For 7 films that contain aluminium, the surface energy and work function were calculated at the PBE level in VASP 6.6.1. The results are tabulated below.

```json
[
  {"crystal": "Al3Ga(100)", "crystal structure": "P2_1/m", "film": "6.6 Å", "surface energy (J/m²)": 0.6, "work function (eV)": 4.21},
  {"crystal": "AlW2Si3(110)", "crystal structure": "P4mm", "film": "9.1 Å", "surface energy (J/m²)": 2.2, "work function (eV)": 4.30},
  {"crystal": "Al2PtIr(110)", "crystal structure": "P4/mmm", "film": "4.1 Å", "surface energy (J/m²)": 1.9, "work function (eV)": 4.92},
  {"crystal": "Al4CuIr(100)", "crystal structure": "I422", "film": "12.1 Å", "surface energy (J/m²)": 1.5, "work function (eV)": 4.25},
  {"crystal": "Al3Cu(11-20)", "crystal structure": "R-3m", "film": "4.3 Å", "surface energy (J/m²)": 1.0, "work function (eV)": 4.44},
  {"crystal": "AlCuAg(100)", "crystal structure": "I4mm", "film": "4.7 Å", "surface energy (J/m²)": 1.2, "work function (eV)": 4.22},
  {"crystal": "KLaAl8(010)", "crystal structure": "C2/m", "film": "6.6 Å", "surface energy (J/m²)": 0.8, "work function (eV)": 3.71}
]
```

Crystals with a higher surface energy generally had a larger work function as well. The trend did not hold for Al4CuIr(100) compared with Al3Cu(11-20). Although Al4CuIr(100) had the higher surface energy (1.5 J/m² versus 1.0 J/m²), its work function (4.25 eV) was smaller than that of Al3Cu(11-20) (4.44 eV). The work function ranged from 3.71 eV for KLaAl8(010) to 4.92 eV for Al2PtIr(110).